### Calculated outward shift of the neighbours and maximum shift of a host atom of tungsten vacancies in crystals that contain sulfur

For 10 tungsten vacancies in crystals that contain sulfur we collect here the outward shift of the neighbours and maximum shift of a host atom, obtained from calculations with PBE+D3(BJ) in VASP.

| crystal | crystal structure | defect | mean outward shift of neighbours (Å) | max. shift of a host atom (Å) |
|---|---|---|---|---|
| W4Se7S | P3m1 | W vacancy (site 2 of 4), cell of 35 atoms | -0.06 | 0.06 |
| WS2 | P6_3/mmc | W vacancy, −1.5% biaxial strain in the (0001) plane, cell of 23 atoms | -0.02 | 0.07 |
| W2MoS6 | Cm | W vacancy (site 1 of 2), cell of 26 atoms | -0.01 | 0.08 |
| W3MoSe4S4 | Pmm2 | W vacancy (site 1 of 3), cell of 23 atoms | 0.02 | 0.08 |
| W2TeS3 | Imm2 | W vacancy (site 3 of 3), cell of 23 atoms | 0.02 | 0.11 |
| W2Se3S | P3m1 | W vacancy (next to 3 S and 3 Se), cell of 23 atoms | -0.02 | 0.12 |
| WMoTeS3 | P3m1 | W vacancy (next to 6 S), cell of 35 atoms | 0.03 | 0.32 |
| TaWS4 | P-3m1 | W vacancy, cell of 35 atoms | 0.02 | 0.32 |
| W4Se5S3 | Pm | W vacancy (site 2 of 4), cell of 23 atoms | -0.01 | 0.45 |
| W4Se3S5 | Pm | W vacancy (site 2 of 4), cell of 23 atoms | -0.03 | 0.49 |

The maximum shift of a host atom is largest for the W vacancy in W4Se3S5 (0.49 Å) and smallest for the W vacancy in W4Se7S (0.06 Å). The maximum shift of a host atom does not follow the outward shift of the neighbours in any recognisable way across this set.